For 15 films with (10-10) faces we collect here the work function, mean nearest-neighbour distance and surface energy, obtained from calculations with PBE in Quantum ESPRESSO.

| crystal | crystal structure | film | work function (eV) | mean nearest-neighbour distance (Å) | surface energy (J/m²) |
|---|---|---|---|---|---|
| HfTaC2(10-10) | R-3m | 4.6 Å | 4.32 | 2.09 | 3.9 |
| Ta2NbN3(10-10) | P-62c | 4.5 Å | 4.36 | 2.00 | 3.1 |
| YAl2N3(10-10) | P-3m1 | 5.4 Å | 4.31 | 1.89 | 2.6 |
| ZrTi2N3(10-10) | P-3m1 | 10.7 Å | 4.00 | 2.06 | 2.5 |
| Zr2HfN3(10-10) | P-3m1 | 8.4 Å | 3.77 | 2.16 | 2.4 |
| Zr2CO(10-10) | R-3m | 3.8 Å | 3.24 | 2.17 | 2.2 |
| MoN(10-10) | P6_3/mmc | 4.9 Å | 4.45 | 2.08 | 1.8 |
| TaSiC2(10-10) | P6_3mc | 5.6 Å | 4.19 | 1.89 | 1.7 |
| NbMnP2(10-10) | P-3m1 | 8.6 Å | 4.95 | 2.39 | 1.4 |
| Pd2Si(10-10) | P-62m | 22.6 Å | 4.68 | 2.46 | 1.4 |
| YAgPb(10-10) | P-62m | 6.5 Å | 3.28 | 2.99 | 1.1 |
| In3Pd2(10-10) | P-3m1 | 4.0 Å | 4.10 | 2.72 | 1.0 |
| Au(10-10) | hcp | 5.0 Å | 5.53 | 2.85 | 0.6 |
| WAs(10-10) | wurtzite | 5.2 Å | 4.73 | 2.53 | 0.6 |
| NaHg2(10-10) | P6/mmm | 13.5 Å | 3.80 | 3.15 | 0.4 |

The surface energy spans a range from 0.4 J/m² for NaHg2(10-10) to 3.9 J/m² for HfTaC2(10-10). As a rule, crystals with a larger mean nearest-neighbour distance tend to have a lower surface energy, though the tendency is not strict. The tendency breaks down for HfTaC2(10-10) and TaSiC2(10-10): HfTaC2(10-10) has the larger mean nearest-neighbour distance of the two (2.09 Å against 1.89 Å), yet its surface energy (3.9 J/m²) is higher than that of TaSiC2(10-10) (1.7 J/m²). Although HfTaC2(10-10) and MoN(10-10) share nearly the same mean nearest-neighbour distance (2.09 Å versus 2.08 Å), they differ clearly in surface energy, at 3.9 J/m² and 1.8 J/m².